# Results for crystals that contain yttrium: mean nearest-neighbour distance and density of states near the Fermi level

Scope: 17 crystals that contain yttrium. Quantities: mean nearest-neighbour distance and density of states near the Fermi level. Method: PBEsol, run in GPAW 26.7.0.

```
crystal	structure	mean nearest-neighbour distance (Å)	DOS within 0.2 eV of the Fermi level (states/eV per atom)
YB6	Pm-3m	1.816	0.1
YB2C2	P4/mbm	1.744	0.2
YNbBe2Si2	P-3m1	2.365	0.2
BaY2MnO5	Immm	2.206	0.2
SrYPt4C4	F222	2.227	0.4
LuYCu6	R-3m	2.516	0.5
LuYAg6	R-3m	2.898	0.6
YRh2	cubic Laves	2.788	0.6
YAl2	cubic Laves	2.919	0.6
YTl	CsCl type	3.226	0.7
Y2MgNiAu	Cmmm	2.799	0.7
Y2MgCdNi	Cmmm	2.806	0.8
LiY2Al	Heusler	3.128	0.9
Y6ZnInC2	P4/mmm	2.619	0.9
YZn	rock salt	2.910	1.1
YCo2	cubic Laves	2.639	1.3
YAlAu	half-Heusler	2.826	1.5
```

The extremes of density of states near the Fermi level are 1.5 states/eV per atom for YAlAu and 0.1 states/eV per atom for YB6. Most crystals with a higher density of states near the Fermi level also show a larger mean nearest-neighbour distance. The tendency does not hold for YCo2 and YAl2. Although YCo2 has the higher density of states near the Fermi level, 1.3 states/eV per atom against 0.6 states/eV per atom, its mean nearest-neighbour distance of 2.639 Å is smaller than the 2.919 Å of YAl2. The 3 crystals that contain aluminium have a mean density of states near the Fermi level of 1.0 states/eV per atom. The others average 0.6 states/eV per atom.